Calculated density of states near the Fermi level, change in volume per atom and distance to the site's neighbours of point defects in crystals that contain lead

Listed below are 8 point defects in crystals that contain lead with their density of states near the Fermi level, change in volume per atom and distance to the site's neighbours, as obtained from PBE calculations in VASP.

```json
[
  {"crystal": "CdPbTe2", "crystal structure": "R-3m", "defect": "14.3% Bi", "DOS within 0.4 eV of the Fermi level (states/eV per atom)": 0.17, "change in volume (%)": 1.4, "mean distance to neighbours (Å)": 3.159},
  {"crystal": "SiGe2Pb", "crystal structure": "P-4m2", "defect": "25% Ga", "DOS within 0.4 eV of the Fermi level (states/eV per atom)": 0.22, "change in volume (%)": -4.3, "mean distance to neighbours (Å)": 2.514},
  {"crystal": "Ge2SnPb2C", "crystal structure": "P3m1", "defect": "12.5% P", "DOS within 0.4 eV of the Fermi level (states/eV per atom)": 0.24, "change in volume (%)": -0.4, "mean distance to neighbours (Å)": 2.716},
  {"crystal": "CaTa2PbO6", "crystal structure": "I-42m", "defect": "8.33% N", "DOS within 0.4 eV of the Fermi level (states/eV per atom)": 0.30, "change in volume (%)": -0.4, "mean distance to neighbours (Å)": 1.998},
  {"crystal": "Au4PbBi", "crystal structure": "I-4m2", "defect": "Sb-doped, −0.8% biaxial strain in the (001) plane, cell of 24 atoms", "DOS within 0.4 eV of the Fermi level (states/eV per atom)": 0.33, "change in volume (%)": -0.3, "mean distance to neighbours (Å)": 3.374},
  {"crystal": "PdPb2", "crystal structure": "I4/mcm", "defect": "Ga-doped, cell of 24 atoms", "DOS within 0.4 eV of the Fermi level (states/eV per atom)": 0.50, "change in volume (%)": -1.5, "mean distance to neighbours (Å)": 3.395},
  {"crystal": "SrRu2PbO6", "crystal structure": "Imm2", "defect": "4.17% N", "DOS within 0.4 eV of the Fermi level (states/eV per atom)": 0.50, "change in volume (%)": -0.1, "mean distance to neighbours (Å)": 1.806},
  {"crystal": "Sc3PbC", "crystal structure": "P4/mmm", "defect": "25% N, −1.5% biaxial strain in the (001) plane", "DOS within 0.4 eV of the Fermi level (states/eV per atom)": 0.52, "change in volume (%)": -0.5, "mean distance to neighbours (Å)": 2.251}
]
```

Among the listed crystals, the density of states near the Fermi level of Sc3PbC with 25% N is highest and that of CdPbTe2 with 14.3% Bi is lowest, with 0.52 states/eV per atom and 0.17 states/eV per atom respectively. When the crystals are ordered by density of states near the Fermi level, the values of the change in volume per atom show no clear trend.